# Calculated gap between filled and empty levels and defect formation energy for point defects in crystals that contain titanium

The values below were calculated, not measured. They cover gap between filled and empty levels and defect formation energy for 7 point defects in crystals that contain titanium and were obtained with PBE+D3(BJ) in VASP.

| crystal | crystal structure | defect | gap between filled and empty levels (eV) | defect formation energy (eV) |
|---|---|---|---|---|
| TiSnSe4 | P3m1 | Sn vacancy, cell of 23 atoms | 0.035 | 2.536 |
| TiSn2Se3S3 | P3m1 | S-on-Sn antisite (site 1 of 2), cell of 36 atoms | 0.235 | 2.169 |
| TiAsCl | P3m1 | Ti vacancy, +1% biaxial strain in the (0001) plane, cell of 26 atoms | 0.140 | 2.911 |
| HfTiSn2S8 | P3m1 | S-on-Sn antisite (site 2 of 2), cell of 36 atoms | 0.444 | 2.563 |
| ZrTiS4 | P-3m1 | S interstitial, cell of 25 atoms | 0.000 | 1.504 |
| TiSnSeS3 | P3m1 | Ti-on-Sn antisite, +1.6% biaxial strain in the (0001) plane, cell of 24 atoms | 0.000 | -2.010 |
| TiSn3Se8 | P-3m1 | Cu interstitial, cell of 37 atoms | 0.000 | 0.444 |

In most pairs of crystals, the one with the larger gap between filled and empty levels also had the higher defect formation energy. Against this tendency, the S-on-Sn antisite in TiSn2Se3S3 had a larger gap between filled and empty levels than the Sn vacancy in TiSnSe4 (0.235 eV and 0.035 eV) but a lower defect formation energy (2.169 eV and 2.536 eV).